Calculations with LDA in SIESTA were carried out for 16 crystals that contain nitrogen. The resulting volume per atom and density are summarized in the table. Compared with measurements, volumes from LDA are usually slightly too small, and densities slightly too high.

| crystal | structure | volume per atom (Å³) | density (g/cm³) |
|---|---|---|---|
| Hf2W3N5 | I4/mmm | 10.42 | 15.6 |
| Ti2Ta3WN6 | P3 | 10.62 | 11.8 |
| TaNbCN | R3m | 10.71 | 11.6 |
| Ta3Nb4N7 | C2/m | 10.38 | 11.6 |
| InN | rock salt | 12.39 | 8.6 |
| BiSbAsN | R3m | 21.05 | 8.3 |
| GaN | WC type | 9.88 | 7.0 |
| ZrTi3V2N6 | Pmm2 | 9.34 | 6.2 |
| NbBrN | P3m1 | 16.60 | 6.2 |
| GaIn5As4N2 | P1 | 21.94 | 6.1 |
| V3CN2 | Amm2 | 9.11 | 5.9 |
| Zr5SiN8 | F-43m | 12.34 | 5.7 |
| Sc3InN4 | R-3m | 11.30 | 5.6 |
| MgSnN2 | P3m1 | 14.02 | 5.1 |
| Sr3SbN | Pm-3m | 26.20 | 5.1 |
| B2PN | R3m | 8.60 | 3.2 |

- The largest volume per atom in the table is found for Sr3SbN (26.20 Å³), and the smallest volume per atom for B2PN (8.60 Å³).
- Within this set, the volume per atom cannot be inferred from the density, as no clear trend connects the two.
- Dividing the mean atomic mass by the volume per atom gives the density. If u and Å³ are used, the result is multiplied by 1.6605 to be expressed in g/cm³.
- The volume per atom of ZrTi3V2N6 is 9.34 Å³, that of GaIn5As4N2 is 21.94 Å³, although their densities are close, at 6.2 g/cm³ and 6.1 g/cm³.